For 9 crystals that contain titanium I calculated the effective hole mass and minimum direct gap with r2SCAN, using GPAW. The results are in the table.

| crystal | hole mass (mₑ) | minimum direct gap (eV) |
|---|---|---|
| TiSiC2 (Pmc2_1) | 0.54 | 0.88 |
| Ti3SiC4 (P-43m) | 1.32 | 1.02 |
| TiSnSe4 (I-4) | 0.67 | 1.17 |
| TiAl2PbO6 (R32) | 1.66 | 1.30 |
| Ba3Ti2PbO9 (Cmmm) | 1.39 | 2.21 |
| Ba3TiSn2O9 (P4/mmm) | 1.81 | 2.41 |
| TiO2 (Pbca) | 1.51 | 2.69 |
| TiSiO4 (I-4m2) | 3.66 | 2.82 |
| ZrHf2TiO8 (Cm) | 2.90 | 3.53 |

The smallest minimum direct gap belonged to TiSiC2 (0.88 eV) and the largest minimum direct gap to ZrHf2TiO8 (3.53 eV). Crystals with a larger effective hole mass mostly had a larger minimum direct gap as well. Ti3SiC4 and TiSnSe4 did not fit this. The effective hole mass of Ti3SiC4 was larger (1.32 mₑ against 0.67 mₑ), but its minimum direct gap was smaller, 1.02 eV against 1.17 eV.